# Table of band gaps for a set of crystals that contain sulfur

This table brings together the band gaps of 6 crystals that contain sulfur. The numbers come from calculations with PBE in Elk. Before these calculations, all structures had been relaxed with r2SCAN+D3(BJ). The mean atomic mass listed for each crystal is fixed by its formula and is not an outcome of the calculations.

| crystal | structure | band gap (eV) | mean atomic mass (u) |
|---|---|---|---|
| HfS2 | CdI2 type | 1.01 | 80.9 |
| ZrS2 | CdI2 type | 0.86 | 51.8 |
| TiS2 | CdI2 type | 0.00 | 37.3 |
| In4Se3S | P3m1 | 0.52 | 91.0 |
| SnS2 | CdI2 type | 1.43 | 60.9 |
| Al4Se3S | P3m1 | 1.20 | 47.1 |

SnS2 stands out with the largest band gap in the table (1.43 eV), and TiS2 has the smallest band gap (0.00 eV). The mean atomic mass does not follow the band gap in any obvious way here.